The 10 crystals with the fcc structure in the following table are characterised by their elastic constant C44 and mean nearest-neighbour distance, each value being the result of a calculation with MACE-MPA-0 in MACE.

```
crystal  C44 (GPa)  mean nearest-neighbour distance (Å)
Ca            16.5                                 3.92
Pm            29.7                                 3.66
Hf            44.3                                 3.16
Sn            15.8                                 3.39
Tc            87.6                                 2.75
Au            27.2                                 2.95
Ni           136.0                                 2.49
Zr            41.6                                 3.21
Ti            68.6                                 2.91
Al            29.4                                 2.86
```

Comparing the elastic constant C44 with the mean nearest-neighbour distance, one finds that a higher elastic constant C44 goes with a smaller mean nearest-neighbour distance in most of the table. A departure from this tendency is seen for Hf and Al. Of the two, Hf has the higher elastic constant C44, 44.3 GPa compared with 29.4 GPa, whereas its mean nearest-neighbour distance, 3.16 Å, is larger than the 2.86 Å of Al. Another departure occurs between Pm and Au. Here Pm combines the higher elastic constant C44, 29.7 GPa as against 27.2 GPa, with a mean nearest-neighbour distance of 3.66 Å that is larger than that of Au (2.95 Å). Although the elastic constant C44 of Pm (29.7 GPa) is close to that of Al (29.4 GPa), the two are clearly apart in mean nearest-neighbour distance, with 3.66 Å against 2.86 Å. The largest mean nearest-neighbour distance in the table belongs to Ca and the smallest to Ni, the two values being 3.92 Å and 2.49 Å.